Crystals of two elements and their Debye temperature, basal-plane product of resistivity and mean free path and Poisson's ratio

This section reports the Debye temperature, basal-plane product of resistivity and mean free path and Poisson's ratio of 8 crystals of two elements. The values were computed at the PBEsol level using Quantum ESPRESSO 7.5.

| crystal | elastic Debye temperature (K) | basal-plane product of resistivity and mean free path (×10⁻¹⁶ Ω m²) | Poisson's ratio |
|---|---|---|---|
| SrSi2 (R-3m) | 412 | 43.7 | 0.2114 |
| ZrC (rock salt) | 712 | 31.5 | 0.2074 |
| TaSi2 (I4/mmm) | 545 | 11.8 | 0.1922 |
| AuPd (P4/mmm) | 242 | 8.2 | 0.3761 |
| TiAl (NiAs type) | 448 | 7.0 | 0.3242 |
| TiMo3 (P4/mmm) | 400 | 6.3 | 0.3474 |
| CuIr (WC type) | 346 | 5.8 | 0.3396 |
| CuRh (P4/mmm) | 353 | 4.0 | 0.3668 |

Where the Debye temperature is higher, the Poisson's ratio is mostly lower. The tendency does not hold for ZrC and TaSi2. Of the two, ZrC has the higher Debye temperature, at 712 K compared with 545 K. Its Poisson's ratio, however, is higher: 0.2074 compared with 0.1922. The Debye temperature ranges from 242 K for AuPd to 712 K for ZrC.